Calculated effective electron mass, minimum direct gap and formation energy for crystals that contain oxygen

The table below lists the effective electron mass, minimum direct gap and formation energy of 12 crystals that contain oxygen, all calculated with r2SCAN+rVV10 in VASP.

```
crystal                    electron mass (mₑ)  minimum direct gap (eV)  formation energy (eV/atom)
LaScAl2O6 (P-3m1)                        2.22                      4.2                      -3.468
Hf3TiO8 (P-4m2)                          1.40                      2.7                      -3.753
Ga2Ge2O5 (P-3m1)                         0.85                      1.1                      -1.309
WMoO6 (Pmn2_1)                           0.82                      2.6                      -2.184
CrHg2O4 (C2/c)                           0.74                      1.2                      -1.160
TaSn2BiO6 (Pmm2)                         0.64                      2.0                      -1.824
TaPb2BiO6 (Pmm2)                         0.54                      1.8                      -1.898
ZnSnO2 (P4mm)                            0.50                      2.1                      -1.307
MgCdPb2O4 (P4mm)                         0.36                      2.0                      -1.534
HfGeSn2O8 (Pmm2)                         0.26                      1.5                      -2.238
GeSn3O4 (P4mm)                           0.25                      1.8                      -1.368
AlBiO3 (cubic perovskite)                0.21                      2.4                      -2.352
```

Across the table, the minimum direct gap ranges from 1.1 eV for Ga2Ge2O5 to 4.2 eV for LaScAl2O6. In most cases, a larger minimum direct gap goes together with a lower formation energy. An exception is ZnSnO2: its minimum direct gap (2.1 eV) is larger than that of HfGeSn2O8 (1.5 eV), yet its formation energy, -1.307 eV/atom, is higher than that of HfGeSn2O8 (-2.238 eV/atom). Splitting the table into the 3 crystals that contain germanium and the rest gives mean values of minimum direct gap of 1.5 eV and 2.3 eV, respectively.

Whether each of these crystals can actually be made is not shown by such calculations. Some are known only on paper.